### Table of volume per atom, elastic constant C12 and elastic constant C44 for crystals that contain indium

The table lists the volume per atom, elastic constant C12 and elastic constant C44 of 10 crystals that contain indium, calculated with PET-OMat-S in UPET.

```
crystal             volume per atom (Å³)  C12 (GPa)  C44 (GPa)
Hf4AlInC2 (P-6m2)                   17.2       66.4         83
InNi2Ag (Heusler)                   14.7      133.0         80
GdIn (CsCl type)                    27.5       55.9         43
La3InN (Pm-3m)                      27.2       35.2         39
InAuPd2 (P3m1)                      17.8       96.4         38
BaSrIn4As4 (P-3m1)                  30.3       22.3         29
VInC2 (R3m)                         14.1      118.8         29
AlInAs2 (R3m)                       26.4       35.4         27
Al6InSb7 (R3m)                      31.1       29.6         23
AgInTe2 (R3m)                       35.3       32.7          8
```

AgInTe2 shows the largest volume per atom in the table (35.3 Å³), while VInC2 shows the smallest volume per atom (14.1 Å³). Crystals with a higher elastic constant C12 generally have a smaller volume per atom. AgInTe2 has a higher elastic constant C12 than BaSrIn4As4 (32.7 GPa against 22.3 GPa), yet its volume per atom is larger, at 35.3 Å³ against 30.3 Å³.